# Crystals of three elements: density of states near the Fermi level and maximum atomic spin moment

The following table holds 7 crystals of three elements. For each of them the density of states near the Fermi level and maximum atomic spin moment were calculated with PBE+rVV10L, and the program used was VASP. The atomic positions and cell shapes come from an earlier relaxation with PBE+D3(BJ).

```
crystal  structure  DOS within 0.2 eV of the Fermi level (states/eV per atom)  max. spin moment of an atom (μB)
VPtS4         P2/m                                                       0.43                             1.141
VPt2Se6       C2/m                                                       0.46                             1.463
YMoSe3        P3m1                                                       0.48                             1.076
Fe2AsI        P4mm                                                       0.57                             2.284
V2TeS3        P3m1                                                       0.60                             0.778
Fe2PBr        P4mm                                                       0.63                             2.177
TaVSe4       P-6m2                                                       0.64                             0.853
```

The maximum atomic spin moment is largest for Fe2AsI, at 2.284 μB, and smallest for V2TeS3, at 0.778 μB. Knowing the density of states near the Fermi level of a crystal in this table tells us little about its maximum atomic spin moment. Splitting the table in two, we find a mean maximum atomic spin moment of 1.059 μB for the 4 crystals that contain vanadium and of 1.846 μB for the rest.